### Point defects in crystals that contain cobalt, with calculated distance to the site's neighbours and change in volume per atom

The table lists 18 point defects in crystals that contain cobalt with their distance to the site's neighbours and change in volume per atom. All values were calculated with PBE in GPAW 26.7.0.

| crystal | crystal structure | defect | mean distance to neighbours (Å) | change in volume (%) |
|---|---|---|---|---|
| CoSi2 | fluorite | 12.5% Pd | 2.4712 | 2.685 |
| CoNi2RuSi8 | P2/m | Zn-doped, cell of 24 atoms | 2.5077 | 2.883 |
| Co3NiSi8 | Pmmm | Fe-doped, cell of 24 atoms | 2.3209 | 0.241 |
| Co4SiGe3 | R3 | Bi-doped, cell of 32 atoms | 2.7850 | 4.112 |
| CoNiSi4 | P4/mmm | Pt-doped, cell of 24 atoms | 2.4680 | 3.216 |
| CoSi | R3 | 25% Fe, +1.6% biaxial strain in the (111) plane | 2.5501 | 0.336 |
| TiGa5Co | P4/mmm | Zr-doped, cell of 28 atoms | 2.9419 | 1.426 |
| YGa5Co | P4/mmm | Ca-doped, cell of 28 atoms | 2.9975 | 0.397 |
| ZrCoBi | half-Heusler | 25% Fe | 2.7076 | 0.934 |
| Co4Si3Ge | R3 | Fe-doped, cell of 32 atoms | 2.5689 | 0.128 |
| Zr4Co7Ge6 | Im-3m | 25% Hf | 2.8059 | -0.276 |
| FeCoSi4 | R-3m | Zn-doped, cell of 24 atoms | 2.4882 | 2.241 |
| Co2B | I4/mcm | 25% Pd | 2.5500 | 9.786 |
| LaCo2Ge2 | I4/mmm | 25% Bi | 2.6029 | 8.263 |
| Hf4Co7Ge6 | Im-3m | 25% Zr | 2.8076 | 0.269 |
| GaCo | CsCl type | Ru-doped, cell of 32 atoms | 2.5349 | 0.973 |
| TiCoSi | P-62m | 16.7% Ge | 2.4962 | 1.110 |
| CoP3 | Im-3 | Ir-doped, cell of 32 atoms | 2.3310 | 1.940 |

The change in volume per atom and the distance to the site's neighbours show no clear relation in this table.